I computed the volume per atom and density for 13 crystals of three elements with BLYP+D3(BJ), using SIESTA 5.4.2, and collect the results in the following table. The mean atomic mass is not a result of my calculations. It follows directly from the formula.

```
crystal          structure  volume per atom (Å³)  mean atomic mass (u)  density (g/cm³)
MgHg4Te5             I-4m2                 33.81                146.47            7.194
Ga4Se3S                R3m                 23.82                 68.48            4.774
Ga7Sb4P3               R3m                 25.47                 76.29            4.974
In3As2P             Cmc2_1                 28.15                 87.55            5.164
GaInSe2                R3m                 27.06                 85.62            5.255
NaNO2                 Imm2                 12.87                 17.25            2.226
BeSnAs2                R3m                 22.13                 69.39            5.207
KNaH2               P4/mmm                 16.98                 16.03            1.567
CdSiO3                R-3c                  9.51                 37.70            6.581
Zn5TeSe4             I-4m2                 24.19                 77.04            5.289
SrSnO3    cubic perovskite                 14.04                 50.87            6.017
Ga2SeS              P6_3mc                 23.00                 62.62            4.522
MgHg4Se5             I-4m2                 28.15                122.15            7.206
```

- In most cases, the crystal with the higher mean atomic mass also has the larger volume per atom.
- Not every pair follows this. For CdSiO3 the mean atomic mass is 37.70 u and for KNaH2 it is 16.03 u, so CdSiO3 has the higher mean atomic mass, yet the volume per atom of CdSiO3, 9.51 Å³, is smaller than that of KNaH2, 16.98 Å³.
- I find the largest volume per atom for MgHg4Te5 (33.81 Å³) and the smallest for CdSiO3 (9.51 Å³).